## Density of states near the Fermi level and Fermi velocity for a set of elemental crystals

The table below lists the density of states near the Fermi level and Fermi velocity of 21 elemental crystals, calculated with PBE in Elk 10.4.9. The calculations start from structures that had been relaxed beforehand with PBEsol.

```
crystal  structure  DOS within 0.2 eV of the Fermi level (states/eV per atom)  mean Fermi velocity (×10⁵ m/s)
Al             hcp                                                       0.43                            14.7
Sb             fcc                                                       0.69                            13.9
Ge        I4_1/amd                                                       0.39                            13.5
Au        P6_3/mmc                                                       0.29                            13.0
Sn        I4_1/amd                                                       0.47                            12.9
Sb             hcp                                                       0.67                            11.2
K              bcc                                                       0.73                             8.4
Pb         diamond                                                       0.27                             8.3
Li             fcc                                                       0.50                             8.0
K              hcp                                                       0.74                             7.9
Ga            Cmce                                                       0.22                             7.9
Rb             hcp                                                       0.90                             6.8
Ta             fcc                                                       1.19                             5.7
Nb          P6/mmm                                                       0.92                             4.7
Ta          P6/mmm                                                       1.04                             4.6
Pt             hcp                                                       1.86                             3.8
Hf          P6/mmm                                                       0.80                             3.7
Y              hcp                                                       1.94                             2.6
Pd             hcp                                                       2.32                             2.5
Sr             hcp                                                       1.37                             2.5
Sc             hcp                                                       1.94                             2.4
```

Pd shows the highest density of states near the Fermi level in the table (2.32 states/eV per atom), while the lowest belongs to Ga (0.22 states/eV per atom). Crystals with a higher Fermi velocity mostly have a lower density of states near the Fermi level. Not every pair follows the pattern. For Sb (fcc) and Ga, the Fermi velocities are 13.9 ×10⁵ m/s and 7.9 ×10⁵ m/s, so Sb (fcc) has the higher Fermi velocity, yet the densities of states near the Fermi level are 0.69 states/eV per atom and 0.22 states/eV per atom, and the density of states near the Fermi level of Sb (fcc) is the higher one.